### Results for crystals of three elements: volume per atom and density

We calculate volume per atom and density for 8 crystals of three elements with r2SCAN, running VASP, and list the results below. Unlike the other columns, the mean atomic mass is read off the formula rather than computed.

```
crystal    structure  volume per atom (Å³)  mean atomic mass (u)  density (g/cm³)
W3Mo5N8        P-3m1                 10.10                    71           11.753
HfTiN2        P4/mmm                 10.64                    64            9.928
SnPbO3          P4mm                 13.64                    75            9.103
NbMo3N4         P2/m                 10.20                    55            8.888
Sr6HfO8        Fm-3m                 17.39                    55            5.298
La2Br3Cl3        P-6                 29.04                    78            4.458
TiTaAl10         R-3                 15.92                    42            4.335
Si5Sn2C        P-42m                 20.22                    49            4.002
```

The volume per atom and the density tend to move in opposite directions: a larger volume per atom usually comes with a lower density. Compare HfTiN2 with NbMo3N4: the volume per atom of HfTiN2 is larger (10.64 Å³ against 10.20 Å³), and still its density is higher, at 9.928 g/cm³ against 8.888 g/cm³. HfTiN2 has more volume per atom than NbMo3N4 and still comes out denser. Its atoms weigh 64 u on average, against 55 u in NbMo3N4. Since density is mean atomic mass over volume per atom, this difference in mass decides the comparison.